On the change in volume per atom and maximum gap near the Fermi level of point defects in crystals that contain zinc

The table lists the change in volume per atom and maximum gap near the Fermi level of 17 point defects in crystals that contain zinc, calculated with PBE in VASP.

| crystal | crystal structure | defect | change in volume (%) | max. gap near the Fermi level (eV) |
|---|---|---|---|---|
| MgZnAl4O8 | F-43m | Sn-doped, cell of 28 atoms | 5.574 | 2.879 |
| Zn2SiO4 | I-42d | B-doped, cell of 28 atoms | −2.969 | 2.464 |
| MgZnO2 | Cm | 25% Li, −2% biaxial strain in the (10-10) plane | −0.956 | 2.080 |
| Zn2SeS | P-4m2 | Cd-doped, cell of 32 atoms | 1.650 | 1.398 |
| ZnAlInO4 | R3m | Sn-doped, cell of 28 atoms | 4.847 | 1.155 |
| Zn5Se2S3 | Cm | 10% Ga | 2.435 | 1.111 |
| Mg2Zn3O5 | R3m | F-doped, cell of 30 atoms | 2.132 | 1.045 |
| CdZnS2 | P-4m2 | 25% In | 2.490 | 0.970 |
| MgZn3CdSe5 | R3m | 6.67% N | −4.293 | 0.925 |
| Mg2Zn2TeSe3 | Fmm2 | 25% Ga | 2.536 | 0.897 |
| ZnS | P6_3mc | 25% Cl, +2.4% biaxial strain in the (0001) plane | 7.642 | 0.868 |
| Zn3CdSe4 | Pmm2 | Br-doped, +1.2% biaxial strain in the (100) plane, cell of 32 atoms | 1.500 | 0.758 |
| ZnCdSeS | R3m | Ag-doped, cell of 28 atoms | 0.466 | 0.737 |
| ZnO | wurtzite | S-doped, cell of 36 atoms | 2.792 | 0.702 |
| ZnCdTeSe | Pmm2 | Cl-doped, cell of 32 atoms | 2.140 | 0.594 |
| Mg2Zn2TeS3 | Amm2 | Ga-doped, cell of 32 atoms | 1.197 | 0.545 |
| Zn3TeSeS | P3m1 | I-doped, cell of 36 atoms | 3.394 | 0.433 |

No tendency connects the maximum gap near the Fermi level with the change in volume per atom among these crystals. The change in volume per atom ranges from −4.293 % for MgZn3CdSe5 with 6.67% N to 7.642 % for ZnS with 25% Cl.